## Calculated densities of states near the Fermi level, crystals of four elements

The table covers 7 crystals of four elements. Their densities of states near the Fermi level were not measured but calculated, using vdW-DF as implemented in SIESTA 5.4.2. The structures used here had first been relaxed with r2SCAN. Unlike the other columns, the mean atomic mass came directly from the formula of each crystal. These calculations did not show whether all of these crystals can be made, and some of them exist only on paper.

```
crystal      structure  DOS within 0.2 eV of the Fermi level (states/eV per atom)  mean atomic mass (u)
Zr3NbC2N2         R-3m                                                        0.3                 52.33
HfTi2NbSi4        Pmmm                                                        0.6                 59.93
TaNbVC3           P3m1                                                        0.4                 60.14
CsLaPb2O6       P4/mmm                                                        0.2                 78.22
SrCaSn2Se6        Imm2                                                        0.2                 83.89
Pt2Ir2Si3Ge         Pm                                                        0.1                116.44
Ta3AgPtW3         Pmmm                                                        0.8                174.66
```

The density of states near the Fermi level ranged from 0.1 states/eV per atom for Pt2Ir2Si3Ge to 0.8 states/eV per atom for Ta3AgPtW3. No clear connection between the density of states near the Fermi level and the mean atomic mass appeared in these data.